Band gap and mean nearest-neighbour distance in crystals that contain oxygen, calculated values

The table lists the band gap and mean nearest-neighbour distance of 16 crystals that contain oxygen, calculated with PW91 in Quantum ESPRESSO. The mean atomic mass is derived from the formula alone.

| crystal | structure | mean atomic mass (u) | band gap (eV) | mean nearest-neighbour distance (Å) |
|---|---|---|---|---|
| SiO2 | C222_1 | 20 | 5.629 | 1.62 |
| SiO2 | P3_221 | 20 | 5.760 | 1.62 |
| SiO2 | rutile | 20 | 5.185 | 1.77 |
| Mg2GeO4 | spinel | 26 | 3.104 | 1.89 |
| TiO2 | P4_2/nmc | 27 | 2.539 | 1.89 |
| Ti2O3 | R-3c | 29 | 0.000 | 2.02 |
| NaMoO3 | cubic perovskite | 33 | 0.000 | 2.11 |
| SnSiO4 | Cmmm | 35 | 1.798 | 1.85 |
| ZnO | wurtzite | 41 | 0.771 | 2.00 |
| ZnO | rock salt | 41 | 0.802 | 2.16 |
| ZrO2 | P4_2/nmc | 41 | 4.035 | 2.08 |
| In2O3 | R-3c | 56 | 1.029 | 2.15 |
| KBiO3 | cubic perovskite | 59 | 0.000 | 2.31 |
| RbBiO3 | cubic perovskite | 68 | 0.000 | 2.34 |
| HfO2 | P4_2/mnm | 70 | 3.974 | 2.10 |
| HfO2 | rutile | 70 | 3.945 | 2.10 |

A larger mean nearest-neighbour distance mostly goes with a smaller band gap. One exception is ZrO2. It has a larger mean nearest-neighbour distance than SnSiO4, 2.08 Å against 1.85 Å, but a larger band gap, 4.035 eV against 1.798 eV. A near match in mean nearest-neighbour distance (2.11 Å for NaMoO3, 2.10 Å for HfO2 (P4_2/mnm)) comes with a clear gap in band gap (0.000 eV against 3.974 eV). For the 4 crystals that contain silicon, the mean band gap comes to 4.593 eV. For the others it comes to 1.683 eV.

Band gaps calculated with PW91 are usually smaller than measured ones.